For each of 18 crystals of space group P3m1, the table gives minimum optical phonon frequency, elastic constant C12 and elastic constant C13. Values are results of PET-OMAD-S calculations carried out with UPET 0.3.1.

\begin{tabular}{lrrr}
\hline
crystal & min. optical phonon at Γ (cm⁻¹) & C12 (GPa) & C13 (GPa) \\
\hline
HgPbSeS & 10.25 & 33.82 & 36 \\
Ga3InB2Sb6 & 24.93 & 37.11 & 33 \\
Nb6WC2O5 & 25.17 & 124.06 & 41 \\
In2B2Sb3P & 30.68 & 37.30 & 49 \\
In3SbAs2 & 31.64 & 31.53 & 28 \\
TaGaC2 & 34.77 & 142.22 & 103 \\
AlInSbAs & 43.13 & 38.15 & 29 \\
ScGa2In3N6 & 46.63 & 107.65 & 94 \\
Ga3SbAs2 & 46.78 & 33.12 & 28 \\
Al3SbAs2 & 53.13 & 38.31 & 33 \\
Nb6WAs5C2 & 53.43 & 109.14 & 147 \\
AlWAsC & 82.88 & 175.45 & 99 \\
TaV2WCN3 & 92.57 & 170.04 & 189 \\
HfNb2CN2 & 112.32 & 139.58 & 204 \\
Mg2BeAsP & 112.53 & 38.70 & 52 \\
Zr2HfCN2 & 123.87 & 127.41 & 154 \\
HfWCN & 124.17 & 141.52 & 155 \\
ScAlN2 & 199.45 & 122.05 & 121 \\
\hline
\end{tabular}

- The elastic constant C12 and the elastic constant C13 broadly rise together: a higher elastic constant C12 usually comes with a higher elastic constant C13.
- The tendency does not hold for AlWAsC compared with HfNb2CN2. With a higher elastic constant C12 (175.45 GPa, against 139.58 GPa for HfNb2CN2), AlWAsC has a lower elastic constant C13, 99 GPa against 204 GPa.
- In this table the elastic constant C12 is highest for AlWAsC and lowest for In3SbAs2, with values of 175.45 GPa and 31.53 GPa.
- Going down the group with the other elements unchanged (Al3SbAs2 38.31 GPa, Ga3SbAs2 33.12 GPa, In3SbAs2 31.53 GPa), the elastic constant C12 decreases at each step.
- A similar elastic constant C12 does not imply a similar elastic constant C13: Nb6WC2O5 and ScAlN2 have elastic constants C12 of 124.06 GPa and 122.05 GPa, but elastic constants C13 of 41 GPa and 121 GPa.